Calculated Debye temperature, density and static permittivity: crystals of space group P6_3mc that contain carbon

The Debye temperature, density and static permittivity in the following table are calculated values. They were obtained with PBEsol in VASP 6.6.1 for 6 crystals of space group P6_3mc that contain carbon.

| crystal | elastic Debye temperature (K) | density (g/cm³) | static relative permittivity |
|---|---|---|---|
| Si2SnC3 | 755 | 4.8 | 11.55 |
| Si2GeC3 | 953 | 4.2 | 10.68 |
| CuTeCN | 224 | 4.0 | 5.99 |
| CuSeCN | 253 | 3.6 | 5.82 |
| SiC | 1145 | 3.2 | 10.60 |
| LiCSN | 238 | 1.3 | 4.06 |

The highest static permittivity in the table belongs to Si2SnC3 and the lowest static permittivity to LiCSN. Crystals with a higher static permittivity tend to have a higher density as well. SiC and CuTeCN go against this tendency. The static permittivity is 10.60 for SiC and 5.99 for CuTeCN, so it is higher for SiC, but the density of SiC is lower: 3.2 g/cm³ compared with 4.0 g/cm³. If you split the table into the 3 crystals that contain silicon and the rest, the mean static permittivity is 10.94 for the first group and 5.29 for the second.